Using GPAW and PBEsol, we calculated the density and volume per atom for 7 crystals of space group I-42m, and the table shows the results. The mean atomic mass is simply worked out from the formula, not calculated like the other properties.

| crystal | density (g/cm³) | volume per atom (Å³) | mean atomic mass (u) |
|---|---|---|---|
| In2CdGeBi4 | 7.25 | 35.79 | 156 |
| BaHfAl2O6 | 7.21 | 10.73 | 47 |
| HfTiNb2O8 | 7.17 | 10.42 | 45 |
| HfTi3O8 | 6.18 | 10.07 | 38 |
| Cu10Hg2Sb4S13 | 5.72 | 19.43 | 67 |
| GaInCu2Se4 | 5.70 | 22.87 | 78 |
| Zn2AlCuTe4 | 5.56 | 27.32 | 91 |

In2CdGeBi4 has the largest volume per atom in the table, at 35.79 Å³, and HfTi3O8 the smallest, at 10.07 Å³. Put the crystals in order of volume per atom, and they are also in order of mean atomic mass, with no exceptions.